# Point defects in crystals that contain boron: maximum atomic spin moment and gap between filled and empty levels

Here you will find 13 point defects in crystals that contain boron, each with its maximum atomic spin moment and gap between filled and empty levels as calculated in GPAW 26.7.0 at the r2SCAN level.

<table>
<tr><th>crystal</th><th>crystal structure</th><th>defect</th><th>max. spin moment of an atom (μB)</th><th>gap between filled and empty levels (eV)</th></tr>
<tr><td>B2PN</td><td>P-4m2</td><td>O-doped, cell of 32 atoms</td><td>0.08</td><td>0.4</td></tr>
<tr><td>B6O</td><td>R-3m</td><td>25% N</td><td>0.22</td><td>0.2</td></tr>
<tr><td>InBO3</td><td>R-3c</td><td>In vacancy, cell of 39 atoms</td><td>0.21</td><td>0.0</td></tr>
<tr><td>Na3BN2</td><td>P2_1/c</td><td>B interstitial, cell of 25 atoms</td><td>0.09</td><td>0.9</td></tr>
<tr><td>BaAlBO3F2</td><td>P-62c</td><td>25% La</td><td>0.43</td><td>0.0</td></tr>
<tr><td>BPO4</td><td>I-4</td><td>Sn-doped, cell of 48 atoms</td><td>0.29</td><td>0.7</td></tr>
<tr><td>CuBS2</td><td>I-42d</td><td>Be-doped, cell of 32 atoms</td><td>0.07</td><td>0.0</td></tr>
<tr><td>B6P</td><td>R-3m</td><td>Se-doped, cell of 28 atoms</td><td>0.28</td><td>0.3</td></tr>
<tr><td>B6PN5</td><td>R3</td><td>B vacancy (site 4 of 4), cell of 47 atoms</td><td>0.21</td><td>0.1</td></tr>
<tr><td>BAs</td><td>zinc blende</td><td>As vacancy, cell of 31 atoms</td><td>0.05</td><td>0.0</td></tr>
<tr><td>B3BiO6</td><td>C2</td><td>B vacancy (4-fold site), cell of 29 atoms</td><td>0.51</td><td>0.9</td></tr>
<tr><td>NaMgBO3</td><td>C2/c</td><td>25% Ge</td><td>0.16</td><td>1.0</td></tr>
<tr><td>CaB2S4</td><td>Cccm</td><td>Sc-doped, cell of 42 atoms</td><td>0.56</td><td>0.3</td></tr>
</table>

The maximum atomic spin moment does not follow the gap between filled and empty levels in any clear way here.